Below are 19 films with (11-20) faces, each with its ionisation energy, minimum direct gap and electron affinity as calculated with HSE06 in VASP 6.6.1. The geometries come from an earlier relaxation with PBE, not from the method used for the values.

| crystal | crystal structure | film | ionisation energy (eV) | minimum direct gap (eV) | electron affinity (eV) |
|---|---|---|---|---|---|
| Li2ICl(11-20) | R-3m | 8.0 Å | 6.7 | 4.894 | 1.8 |
| NaAgBrCl(11-20) | R3m | 8.3 Å | 6.7 | 3.786 | 2.9 |
| MgZnO2(11-20) | P3m1 | 8.2 Å | 6.9 | 3.699 | 3.2 |
| Mg4TeSe3(11-20) | R3m | 6.5 Å | 6.2 | 3.175 | 3.1 |
| ScAgS2(11-20) | R3m | 3.8 Å | 6.5 | 3.133 | 3.4 |
| AlGa2N3(11-20) | P3m1 | 6.4 Å | 6.5 | 3.059 | 3.6 |
| CdS(11-20) | wurtzite | 8.4 Å | 6.8 | 2.842 | 3.9 |
| AlInAsP(11-20) | R3m | 4.1 Å | 6.0 | 2.735 | 3.4 |
| AlInP2(11-20) | R3m | 8.1 Å | 6.0 | 2.517 | 3.8 |
| ZnHg2SeS2(11-20) | P3m1 | 6.2 Å | 6.3 | 1.997 | 4.3 |
| Al4C3(11-20) | R-3m | 8.4 Å | 5.2 | 1.893 | 3.5 |
| AlIn4As2P3(11-20) | R3m | 8.4 Å | 5.6 | 1.889 | 3.7 |
| Ba2ScTaS6(11-20) | R-3 | 14.1 Å | 6.4 | 1.722 | 4.7 |
| HgCdTe2(11-20) | R3m | 7.1 Å | 5.6 | 1.661 | 3.9 |
| InSb(11-20) | wurtzite | 7.0 Å | 5.3 | 1.639 | 4.0 |
| Sn3Te2Se(11-20) | P-3m1 | 4.5 Å | 5.1 | 1.587 | 3.6 |
| In2B2SbP3(11-20) | – | 7 Å, Sb at the surface | 5.0 | 1.300 | 4.0 |
| MgPbTeSe(11-20) | R3m | 6.4 Å | 5.0 | 1.295 | 3.7 |
| AlGa2SbP2(11-20) | P3m1 | 6.1 Å | 5.6 | 0.890 | 4.7 |

Split the table: 3 crystals contain antimony. Their mean electron affinity is 4.2 eV, against 3.5 eV for the rest. Crystals with a larger electron affinity mostly have a smaller minimum direct gap. Compare ZnHg2SeS2(11-20) and MgPbTeSe(11-20). The electron affinity of ZnHg2SeS2(11-20) is larger, 4.3 eV against 3.7 eV, but its minimum direct gap is larger: 1.997 eV against 1.295 eV.